On the electronic permittivity, shear modulus and static permittivity of crystals of space group R-3m

The following table gives calculated values of the electronic permittivity, shear modulus and static permittivity for 15 crystals of space group R-3m. All calculations were carried out with PBEsol in the unnamed plane-wave code.

```
crystal      electronic relative permittivity  shear modulus (GPa)  static relative permittivity
Al4GaN5                                   5.6                206.6                          22.3
ScAlN2                                    8.1                167.1                          31.2
Ge5SnN8                                   7.3                150.6                          16.7
Sc3GaN4                                  10.3                127.5                          48.2
Sc2AlInN4                                 8.5                124.1                          36.5
Sc2GaIn2N5                                9.4                100.1                          43.0
MgZnO2                                    4.1                 84.4                          16.9
Zr3Ge3N8                                  9.4                 75.9                          32.5
AlGaCu2O4                                 5.9                 71.8                          10.1
ScAuO2                                    7.7                 44.1                          15.1
La2YH6F3                                  4.2                 25.8                          14.2
LaAgO2                                    5.0                 24.2                          11.9
CaPbCl4                                   4.0                 13.0                          16.8
K4BrCl3                                   2.4                  9.5                           5.3
Cs4TiGeCl12                               3.2                  6.1                           6.4
```

The static permittivity and the shear modulus went largely together: a higher static permittivity usually came with a higher shear modulus. This did not hold for Zr3Ge3N8 and Ge5SnN8. The static permittivity of Zr3Ge3N8 was higher (32.5 against 16.7), while its shear modulus was lower (75.9 GPa against 150.6 GPa).